Crystals that contain iridium: degree of spin polarisation near the Fermi level and Fermi velocity

For 9 crystals that contain iridium, the degree of spin polarisation near the Fermi level and Fermi velocity were calculated with PBEsol, using FLEUR, and are listed in the table. The crystal structures had been relaxed with PBE before these calculations. The mean atomic mass comes from the formula of each crystal rather than from the calculations.

```
crystal,degree of spin polarisation (%),mean Fermi velocity (×10⁵ m/s),mean atomic mass (u)
Mn2FeIr (Heusler),80.77,2.97,89.49
CoIrRu (Imm2),18.66,3.79,117.41
Co2IrRu (C2/m),7.96,3.31,102.79
Co2RhIr (R-3m),17.43,3.40,103.25
CoIr (C2/m),2.00,3.04,125.58
Co3Ir (Pmm2),15.18,2.71,92.25
FeIr3 (Cu3Au type),29.75,3.09,158.13
TiAlCoIr (P4mm),25.02,2.48,81.50
Fe2PdIr (P4/mmm),4.55,3.04,102.58
```

The degree of spin polarisation near the Fermi level ranges from 2.00 % for CoIr to 80.77 % for Mn2FeIr. There is no clear connection between the degree of spin polarisation near the Fermi level and the mean atomic mass of these crystals. On average, the degree of spin polarisation near the Fermi level is 38.36 % for the 3 crystals that contain iron, and 14.38 % for the rest.